### Crystals of the Cu3Au type that contain bismuth and their calculated volume per atom and formation energy

For this numerical experiment the volume per atom and formation energy of 7 crystals of the Cu3Au type that contain bismuth were calculated with PBEsol, using VASP, and the results are collected in the following table. The mean atomic mass in the table is not a result of the calculations but follows directly from the chemical formula.

| crystal | volume per atom (Å³) | formation energy (eV/atom) | mean atomic mass (u) |
|---|---|---|---|
| NaBi3 | 29.1 | -0.1418 | 162.5 |
| AuBi3 | 26.8 | 0.1540 | 206.0 |
| Ag3Bi | 19.7 | 0.0663 | 133.1 |
| LaBi3 | 30.1 | -0.6176 | 191.5 |
| CaBi3 | 29.7 | -0.4306 | 166.8 |
| SrBi3 | 31.0 | -0.4889 | 178.6 |
| BaBi3 | 32.4 | -0.5350 | 191.1 |

The volume per atom spans a range from 19.7 Å³ for Ag3Bi up to 32.4 Å³ for BaBi3. As a rule, though not without exceptions, the crystals with a larger volume per atom are those with a lower formation energy. Not all crystals follow the trend, as AuBi3 and Ag3Bi show. The volume per atom is larger for AuBi3 (26.8 Å³ versus 19.7 Å³), but the formation energy of AuBi3, 0.1540 eV/atom, is higher than that of Ag3Bi, 0.0663 eV/atom. Along the series CaBi3 29.7 Å³, SrBi3 31.0 Å³, BaBi3 32.4 Å³, in which a single element is replaced by the next heavier member of its group, the volume per atom rises at every step.